**Crystals of space group P-62m that contain cadmium: density, lattice parameter a and formation energy**

The density, lattice parameter a and formation energy shown here for 7 crystals of space group P-62m that contain cadmium were not measured but calculated, with MACE-MPA-0 as implemented in MACE. The column for the mean atomic mass was determined by the formula of each compound, not by the calculations.

```
crystal   density (g/cm³)  mean atomic mass (u)  a (Å)  formation energy (eV/atom)
CaCdPb                7.0                 119.9  7.858                      -0.385
CaCdSn                5.6                  90.4  7.663                      -0.507
CaAlCd                4.1                  59.8  7.451                      -0.248
TiCdNi                7.7                  73.0  7.429                      -0.093
CaCdGe                5.3                  75.0  7.368                      -0.494
CaCd5O6               6.0                  58.2  6.831                      -1.468
Mg10CdPb              3.4                  46.9  5.559                      -0.027
```

- On the whole, the mean atomic mass increased with the lattice parameter a, so that crystals with a larger lattice parameter a mostly had a higher mean atomic mass.
- This did not hold for CaAlCd and CaCdGe. The lattice parameter a of CaAlCd, 7.451 Å, exceeded that of CaCdGe, 7.368 Å, but the mean atomic mass of CaAlCd was lower, at 59.8 u against 75.0 u.
- For the series CaCdGe 7.368 Å, CaCdSn 7.663 Å, CaCdPb 7.858 Å, which differed only in one element taken from successive periods of the same group, the lattice parameter a increased each time.
- Among these crystals, Mg10CdPb had the smallest lattice parameter a (5.559 Å) and CaCdPb the largest (7.858 Å).